The following table contains calculated values: the density and mean nearest-neighbour distance of 7 crystals of space group I422, obtained with PET-MAD-S 1.6 in UPET. Unlike the other columns, the mean atomic mass is not calculated but taken from the formula.

```
crystal     density (g/cm³)  mean atomic mass (u)  mean nearest-neighbour distance (Å)
AuPdPb4               12.58                188.70                                3.009
Ta2Se8I                6.08                101.87                                2.519
NaCuB2Te4              5.78                 77.32                                2.482
NaLiIn2Te4             5.22                 96.25                                2.995
Nb2Se8I                5.10                 85.86                                2.521
V2Se8I                 4.82                 78.23                                2.473
ZnAl4Cu                4.38                 39.48                                2.543
```

AuPdPb4 shows the highest density in the table (12.58 g/cm³), while the lowest belongs to ZnAl4Cu (4.38 g/cm³). In general, a higher density goes together with a higher mean atomic mass. Compare NaCuB2Te4 with Nb2Se8I. The density is higher for NaCuB2Te4 (5.78 g/cm³, against 5.10 g/cm³), while the mean atomic mass of NaCuB2Te4 is lower (77.32 u, against 85.86 u). Nb2Se8I has heavier atoms than NaCuB2Te4, yet it is less dense. The reason is that each atom occupies more volume, at 27.9 Å³ against 22.2 Å³. Along V2Se8I 4.82 g/cm³, Nb2Se8I 5.10 g/cm³, Ta2Se8I 6.08 g/cm³, where one element descends its group, the density rises steadily.